Calculations with rev-vdW-DF2 in Quantum ESPRESSO provide the band gaps of 6 crystals that contain sulfur, which are set out in the table below. The geometries were not relaxed anew here, but taken from an earlier relaxation with HSE06. The mean atomic mass requires no calculation, since it is fixed by the chemical formula alone.

```
crystal     structure  mean atomic mass (u)  band gap (eV)
CuCSN          P6_3mc                  30.4          2.027
Ga2S3              Cc                  47.1          1.690
AlAgS2           P3m1                  49.7          1.726
Al2GaAg3S6       P31m                  53.3          1.340
AlGa2Ag3S6       P31m                  56.9          0.975
AgGaS2           P3m1                  60.4          0.767
```

The mean atomic mass and the band gap tend to run in opposite directions here: a higher mean atomic mass usually goes together with a smaller band gap. AlAgS2 runs against this tendency: its mean atomic mass of 49.7 u is higher than that of Ga2S3 (47.1 u), yet its band gap, 1.726 eV, is larger than the 1.690 eV found for Ga2S3. Of all the crystals listed, CuCSN shows the largest band gap (2.027 eV), while the smallest band gap belongs to AgGaS2 (0.767 eV).